**Crystals that contain zinc and their band gaps**

For 21 crystals that contain zinc we calculated the band gaps with PBE+D3 in CP2K, and the table collects those values. The structures weren't relaxed again. They had been relaxed with PBE before. You get the mean atomic mass straight from the formula, so it isn't a calculated result.

\begin{tabular}{lrr}
\hline
crystal & band gap (eV) & mean atomic mass (u) \\
\hline
ZnS (wurtzite) & 2.0 & 48.7 \\
ZnSiO3 (R32) & 2.9 & 28.3 \\
Mg10ZnCdO12 (P-1) & 2.9 & 25.5 \\
ZnSiN2 (Pna2\_1) & 3.2 & 30.4 \\
Zn2SiGeN4 (P2\_1) & 2.6 & 35.9 \\
ZnSiN2 (P2\_1/c) & 3.0 & 30.4 \\
MgZn3O4 (P3m1) & 1.1 & 35.6 \\
MgZn2SnO4 (P-42m) & 0.7 & 42.2 \\
Mg2ZnCdO4 (P4mm) & 0.4 & 36.3 \\
MgZnHgTe3 (P3m1) & 0.3 & 112.2 \\
Cs2SrZnBr6 (I4/m) & 2.7 & 89.8 \\
Zn2CdS3 (R3) & 1.5 & 56.6 \\
ZnHgPbTe3 (P3m1) & 0.5 & 142.7 \\
Zn4SiGeO8 (I-4) & 2.2 & 35.0 \\
Cs2ZnSnBr6 (I4/m) & 1.1 & 92.9 \\
Zn5Cd2Te6S (R3m) & 0.2 & 96.4 \\
MgZnAl4O8 (F-43m) & 4.3 & 23.3 \\
ZnHgSnTe3 (P3m1) & 0.4 & 127.9 \\
Zn5Hg2Te6S (R3m) & 0.0 & 109.0 \\
Mg2ZnCdO4 (I4/mmm) & 0.5 & 36.3 \\
ZnAs (Pbca) & 0.3 & 70.2 \\
\hline
\end{tabular}

The band gap spans from 0.0 eV for Zn5Hg2Te6S up to 4.3 eV for MgZnAl4O8. A crystal with a higher mean atomic mass here usually has a smaller band gap, though it isn't a strict rule.

Against the trend, Cs2SrZnBr6 has a higher mean atomic mass than MgZn3O4, 89.8 u against 35.6 u, and a band gap that is larger, 2.7 eV against 1.1 eV. So two crystals can match in mean atomic mass and still differ in band gap: Zn2SiGeN4 and Mg2ZnCdO4 (I4/mmm) have 35.9 u and 36.3 u, but 2.6 eV and 0.5 eV.